### Computed density, mean nearest-neighbour distance and density of states near the Fermi level, crystals that contain titanium

This table gives calculated density, mean nearest-neighbour distance and density of states near the Fermi level of 14 crystals that contain titanium. The calculations were done with rev-vdW-DF2 in VASP 6.6.1.

| crystal | structure | density (g/cm³) | mean nearest-neighbour distance (Å) | DOS within 0.2 eV of the Fermi level (states/eV per atom) |
|---|---|---|---|---|
| Hf2TiSe5S | P3m1 | 6.6 | 2.61 | 0.143 |
| ZrTiSe4 | P2/m | 5.4 | 2.60 | 0.224 |
| TiGa3 | I4/mmm | 6.8 | 2.67 | 0.368 |
| TiTe2 | P6_3mc | 6.2 | 2.77 | 0.521 |
| Ti3VC4 | Pm-3m | 5.2 | 2.14 | 0.313 |
| TiVCN | R3m | 5.6 | 2.08 | 0.428 |
| TiWSe2S2 | P-6m2 | 6.4 | 2.49 | 0.447 |
| Ti2PTe2 | R-3m | 5.8 | 2.60 | 0.468 |
| TiTaSe4 | P-3m1 | 7.0 | 2.58 | 0.468 |
| Ti2Se2C | I4/mmm | 4.6 | 2.29 | 0.567 |
| Ti2InN | P6_3/mmc | 6.5 | 2.31 | 0.585 |
| Ti3Te2Se2S2 | C2/m | 4.9 | 2.53 | 0.368 |
| HfTiNbN3 | I4mm | 9.4 | 2.14 | 0.357 |
| TiMoC | P3m1 | 6.9 | 2.11 | 0.623 |

The largest mean nearest-neighbour distance belongs to TiTe2 with 2.77 Å, the smallest mean nearest-neighbour distance to TiVCN with 2.08 Å. Knowing the density of states near the Fermi level of a crystal in this table says little about its mean nearest-neighbour distance.